# Crystals that contain chromium: net spin moment per atom outside the frozen 4f shells and band gap on the k-point mesh

Calculations with r2SCAN in VASP 6.6.1 provided the net spin moment per atom outside the frozen 4f shells and band gap on the k-point mesh of 6 crystals that contain chromium, which are summarized in the table below. The crystal structures used here had been relaxed beforehand with PBE+U. A gap below 0.1 eV counts as zero. The mean atomic mass listed in the table is not a calculated result. It follows directly from the chemical formula.

<table>
<tr><th>crystal</th><th>net moment per atom, without frozen 4f (μB)</th><th>mean atomic mass (u)</th><th>gap on the k-point mesh (eV)</th></tr>
<tr><td>Ho2Cr2O7 (I4_1/a)</td><td>0.364</td><td>49.6</td><td>0.00</td></tr>
<tr><td>LiSmCrO4 (C2)</td><td>0.286</td><td>39.0</td><td>0.16</td></tr>
<tr><td>NaTm4CrO8 (Cmmm)</td><td>0.000</td><td>62.8</td><td>1.97</td></tr>
<tr><td>SmCrTeO6 (P-31c)</td><td>0.333</td><td>47.3</td><td>2.41</td></tr>
<tr><td>HoCrO3 (Pnma)</td><td>0.000</td><td>53.0</td><td>2.44</td></tr>
<tr><td>CaSmCrO4 (Cmc2_1)</td><td>0.000</td><td>43.8</td><td>2.47</td></tr>
</table>

There is a general tendency for the band gap on the k-point mesh to be smaller in crystals whose net spin moment per atom outside the frozen 4f shells is larger. An exception is found in SmCrTeO6 and LiSmCrO4. The net spin moment per atom outside the frozen 4f shells is 0.333 μB for SmCrTeO6 and 0.286 μB for LiSmCrO4, so SmCrTeO6 has the larger net spin moment per atom outside the frozen 4f shells, while its band gap on the k-point mesh, 2.41 eV, is larger than that of LiSmCrO4, 0.16 eV.

These calculations say nothing about whether all of the crystals can be made, and some of them have so far been described only on paper.